We ran revPBE in GPAW 26.7.0 on 10 crystals of space group Pm. What came out is the band gaps you see in the table. Before these runs, the structures had already been relaxed, using PBEsol. The mean atomic mass is here for reference. It's fixed by the formula, not computed. One thing about revPBE: its band gaps are usually smaller than the measured ones.

```
crystal       mean atomic mass (u)  band gap (eV)
ScAl2GaO6                       26          3.564
Si3Ge3N8                        30          3.381
TaNbVSbO10                      43          1.309
Ge2SnN4                         46          1.189
Ba2C2S2IN2Cl                    55          4.080
ZrVSiGe                         61          0.000
NbZn2BiN4                       61          0.833
Al2In4SbP5                      66          0.419
In6Sb2AsP3                      92          0.000
Cd2Hg2TeSe3                    124          0.000
```

Put the band gap next to the mean atomic mass. Mostly, when one goes up, the other goes down. But look at Ba2C2S2IN2Cl and Si3Ge3N8. Ba2C2S2IN2Cl has the larger band gap, 4.080 eV against 3.381 eV. Yet its mean atomic mass is higher: 55 u against 30 u. Split the table. The 4 crystals that contain nitrogen have a mean band gap of 2.371 eV. The others have 0.882 eV.